## Elastic constant C33 and shear modulus across crystals of space group R3m that contain fluorine

The values below are calculated with SevenNet-0 in SevenNet 0.13.0 and cover the elastic constant C33 and shear modulus of 7 crystals of space group R3m that contain fluorine.

\begin{tabular}{lrr}
\hline
crystal & C33 (GPa) & shear modulus (GPa) \\
\hline
Sr2ClF3 & 52.75 & 19.82 \\
Ca2ClF3 & 65.69 & 22.72 \\
SrCaNF & 93.39 & 25.53 \\
LiZn5O3F5 & 141.88 & 28.57 \\
LiMg5O3F5 & 137.57 & 40.21 \\
CaZrO2F2 & 167.16 & 55.14 \\
CaHfO2F2 & 180.39 & 56.93 \\
\hline
\end{tabular}

In most cases, the crystal with the higher shear modulus also has the higher elastic constant C33. Compared with LiZn5O3F5, LiMg5O3F5 has a higher shear modulus (40.21 GPa against 28.57 GPa) but a lower elastic constant C33 (137.57 GPa against 141.88 GPa), contrary to the trend. For the 4 crystals that contain oxygen, we find a mean shear modulus of 45.21 GPa. The remaining crystals average 22.69 GPa. The shear modulus ranges from 19.82 GPa for Sr2ClF3 to 56.93 GPa for CaHfO2F2.